Using the unnamed code at the r2SCAN level, the density and mean nearest-neighbour distance were obtained for 13 crystals of space group Cm that contain arsenic. They are listed below. The mean atomic mass column is obtained from the formula, not from the calculations.

| crystal | density (g/cm³) | mean nearest-neighbour distance (Å) | mean atomic mass (u) |
|---|---|---|---|
| In4SbAs3 | 5.6 | 2.67 | 100.73 |
| In5Bi2AsP2 | 6.1 | 2.65 | 112.89 |
| Ga3In3Sb5As | 5.6 | 2.62 | 103.11 |
| AlGa6In5Sb9As3 | 5.4 | 2.62 | 97.50 |
| Ga6Sb5As | 5.5 | 2.59 | 91.84 |
| Al4SbAs3 | 3.9 | 2.49 | 56.81 |
| Ga4SbAs3 | 5.4 | 2.48 | 78.18 |
| AlGaIn2AsP3 | 4.4 | 2.44 | 61.77 |
| Ga6SbAsP4 | 4.7 | 2.39 | 61.58 |
| Al3GaAsP3 | 3.1 | 2.38 | 39.81 |
| Ga5InAsP5 | 4.4 | 2.33 | 57.77 |
| Al4Ga2As3P2N | 3.8 | 2.23 | 45.67 |
| AlGa2InAs3N | 5.2 | 2.21 | 65.00 |

Of all the entries, In4SbAs3 has the largest mean nearest-neighbour distance, at 2.67 Å. The smallest is that of AlGa2InAs3N, at 2.21 Å. On the whole, the mean atomic mass is higher where the mean nearest-neighbour distance is larger. The tendency does not hold for Al4SbAs3 and AlGa2InAs3N. Although Al4SbAs3 has the larger mean nearest-neighbour distance of the two (2.49 Å, 2.21 Å), its mean atomic mass of 56.81 u is lower than the 65.00 u of AlGa2InAs3N. No monotonic trend in the mean nearest-neighbour distance appears down the group in Al4SbAs3 2.49 Å, Ga4SbAs3 2.48 Å, In4SbAs3 2.67 Å.